## Formation energy and volume per atom of crystals that contain indium

For 14 crystals that contain indium, the table gives the formation energy and volume per atom as calculated with HSE06 in VASP. The formula gives the mean atomic mass, so no calculation enters it.

| crystal | structure | formation energy (eV/atom) | mean atomic mass (u) | volume per atom (Å³) |
|---|---|---|---|---|
| TaNbIn2O8 | P2 | -2.4362 | 52.6 | 12.061 |
| In2CdO4 | spinel | -1.5366 | 58.0 | 13.953 |
| InBiO3 | Cm | -1.3621 | 74.4 | 16.412 |
| Ca2InAgSe4 | I-42m | -1.2279 | 77.3 | 31.925 |
| YScAlInN4 | P2/m | -1.1614 | 41.5 | 11.596 |
| Ga3InS6 | P1 | -0.7360 | 51.6 | 23.076 |
| InCuSe2 | I-42d | -0.6010 | 84.1 | 24.878 |
| Al5InAs6 | P3m1 | -0.5740 | 58.3 | 23.717 |
| In2Cu2TeS3 | C2 | -0.5475 | 72.6 | 23.648 |
| InAgTeSe | I2_12_12_1 | -0.4758 | 107.3 | 31.145 |
| InCuTe2 | I-42d | -0.4316 | 108.4 | 30.550 |
| MgIn2SnAs4 | P1 | -0.3825 | 84.0 | 27.979 |
| InAuTe2 | I-42d | -0.3338 | 141.7 | 33.171 |
| InSb | wurtzite | -0.2201 | 118.3 | 35.035 |

The table shows a tendency for formation energy and volume per atom to rise together. The tendency does not hold for In2Cu2TeS3 and Ca2InAgSe4. With -0.5475 eV/atom against -1.2279 eV/atom, In2Cu2TeS3 has the higher formation energy, yet its volume per atom (23.648 Å³) is smaller than that of Ca2InAgSe4 (31.925 Å³).

Calculations of this kind do not show whether all of these crystals can be made, and some of them exist only on paper.